## Maximum zone-centre phonon frequency without LO shift, lattice parameter b, density and volume per atom of crystals of space group P2_1/m

Calculations with PBE, run in CP2K, provide the maximum zone-centre phonon frequency without LO shift, lattice parameter b, density and volume per atom of the 6 crystals of space group P2_1/m in the table below.

```
crystal  max. phonon at Γ, no LO shift (cm⁻¹)   b (Å)  density (g/cm³)  volume per atom (Å³)
SiGe                                   478.70  3.9731              3.8                  22.1
Si3Ge                                  490.42  3.8982              3.1                  21.2
Ge3C                                   659.30  3.7620              5.2                  18.3
HfGeO4                                 830.00  3.7098              7.4                  11.7
Pt2SiGe                                375.98  3.6869             12.6                  16.2
Pd2SiGe                                338.08  3.5342              8.1                  16.0
```

Of all entries, SiGe has the largest lattice parameter b, at 3.9731 Å, and Pd2SiGe the smallest lattice parameter b, at 3.5342 Å. Crystals with a higher density mostly have a smaller lattice parameter b. SiGe runs against this tendency: its density is higher than that of Si3Ge (3.8 g/cm³ against 3.1 g/cm³), yet its lattice parameter b is larger (3.9731 Å against 3.8982 Å).